Values for minimum direct gap and electron affinity of 12 films with (100) faces that contain oxygen come from PBE0@PBE calculations run in GPAW. Geometries come from an earlier relaxation with PBE.

| crystal | crystal structure | film | minimum direct gap (eV) | electron affinity (eV) |
|---|---|---|---|---|
| CaPbO2(100) | Pmma | 4.9 Å | 3.778 | 1.0 |
| HfO2(100) | P4_2/nmc | 5.4 Å | 5.024 | 1.4 |
| YClO(100) | P4/nmm | 3.9 Å | 7.409 | 1.5 |
| KLaPdO3(100) | C2/m | 6.5 Å | 3.037 | 1.8 |
| Al2O3(100) | C2/m | 17.4 Å | 6.997 | 1.8 |
| BAsO4(100) | I-4 | 6.9 Å | 6.270 | 2.5 |
| MgZnO2(100) | Pmn2_1 | 6.6 Å | 4.692 | 3.0 |
| AlGaO3(100) | C2/m | 17.7 Å | 5.509 | 3.1 |
| YNbO4(100) | P2_1 | 5.2 Å | 5.391 | 3.1 |
| NbAlO4(100) | C2/m | 17.5 Å | 6.001 | 3.4 |
| SiO2(100) | P2_1 | 13.1 Å | 4.232 | 4.1 |
| SnO2(100) | – | 7 Å, O at the surface | 3.843 | 6.1 |

Sorting by the minimum direct gap does not sort the electron affinity in any clear way.